## Computed mean nearest-neighbour distance and density of states near the Fermi level for a set of films that contain bismuth

Each of the 12 films that contain bismuth in the table has its mean nearest-neighbour distance and density of states near the Fermi level from a calculation with PBE, run in CP2K.

| crystal | crystal structure | film | mean nearest-neighbour distance (Å) | DOS within 0.2 eV of the Fermi level (states/eV per atom) |
|---|---|---|---|---|
| LaGa2Bi3(001) | – | 10 Å, Ga at the surface | 3.171 | 1.01 |
| SnBi(0001) | – | 8 Å, Sn at the surface | 3.011 | 0.84 |
| InBi(0001) | – | 8 Å, In at the surface | 3.187 | 0.83 |
| Ti2Ge2BiSb(100) | – | 7 Å, Bi at the surface | 2.720 | 0.82 |
| Sn2Bi3(11-20) | – | 12 Å, Sn at the surface | 3.033 | 0.58 |
| In2Bi3(11-20) | – | 12 Å, In at the surface | 3.093 | 0.57 |
| Pd3Sn2Bi(100) | – | 9 Å, Bi at the surface | 2.742 | 0.56 |
| PbBi(010) | – | 13 Å, Pb at the surface | 3.241 | 0.52 |
| In5Bi3Sb2(100) | – | 12 Å, Sb at the surface | 3.064 | 0.50 |
| SnPb2Bi3(010) | – | 13 Å, Sn at the surface | 3.257 | 0.50 |
| InPb2Bi3(010) | – | 13 Å, In at the surface | 3.301 | 0.49 |
| La2BiO2(100) | I4/mmm | 4.1 Å | 2.525 | 0.44 |

The mean nearest-neighbour distance does not follow the density of states near the Fermi level in any clear way within this set. Of all entries, LaGa2Bi3(001) shows the highest density of states near the Fermi level and La2BiO2(100) the lowest density of states near the Fermi level.